The electron affinity, ionisation energy and minimum direct gap of 6 single layers were calculated with PBE+D3, using GPAW, and are given in the table. Structures were relaxed beforehand with PBE.

| crystal | electron affinity (eV) | ionisation energy (eV) | minimum direct gap (eV) |
|---|---|---|---|
| BiCl3 | 4.481 | 7.8 | 3.3 |
| BiBr3 | 4.321 | 7.3 | 3.1 |
| BiI3 | 4.028 | 6.6 | 2.7 |
| Be2SnSe6O | 4.516 | 5.9 | 1.4 |
| BiSb5Te9 | 4.405 | 5.1 | 0.9 |
| BiSb3Te6 | 3.937 | 4.5 | 0.7 |

The order by minimum direct gap and the order by ionisation energy coincide throughout.